Computed surface energy and work function for films with (010) faces

For 11 films with (010) faces, we calculated the surface energy and work function with LDA, using VASP 6.6.1, and the results are collected in the table below.

| crystal | crystal structure | film | surface energy (J/m²) | work function (eV) |
|---|---|---|---|---|
| NbWB2(010) | Amm2 | 4.8 Å | 4.311 | 4.57 |
| Ta2NbN3(010) | Ima2 | 4.5 Å | 3.786 | 4.63 |
| NiMo2B2(010) | Immm | 9.0 Å | 3.536 | 5.41 |
| Ir5Ru(010) | C2/m | 8.1 Å | 3.530 | 5.31 |
| WMo2(010) | Cmmm | 13.2 Å | 3.393 | 4.96 |
| NiPtSi2(010) | Pmc2_1 | 22.9 Å | 2.438 | 4.98 |
| NiPdSi2(010) | P2_1/m | 10.1 Å | 1.940 | 5.03 |
| PdPtSi2(010) | Pmn2_1 | 16.6 Å | 1.918 | 5.14 |
| Pd2Pt4Ge3(010) | Amm2 | 17.4 Å | 1.706 | 5.32 |
| CuAuSn2(010) | Pnnm | 10.8 Å | 0.854 | 4.64 |
| LiMg2Sn(010) | Cm | 4.9 Å | 0.695 | 3.56 |

Across these crystals, knowing the work function says little about the surface energy. The largest work function in the table belongs to NiMo2B2(010) (5.41 eV), and the smallest belongs to LiMg2Sn(010) (3.56 eV). With an almost equal work function, 4.63 eV for Ta2NbN3(010) and 4.64 eV for CuAuSn2(010), the two crystals still differ clearly in their surface energy: 3.786 J/m² against 0.854 J/m².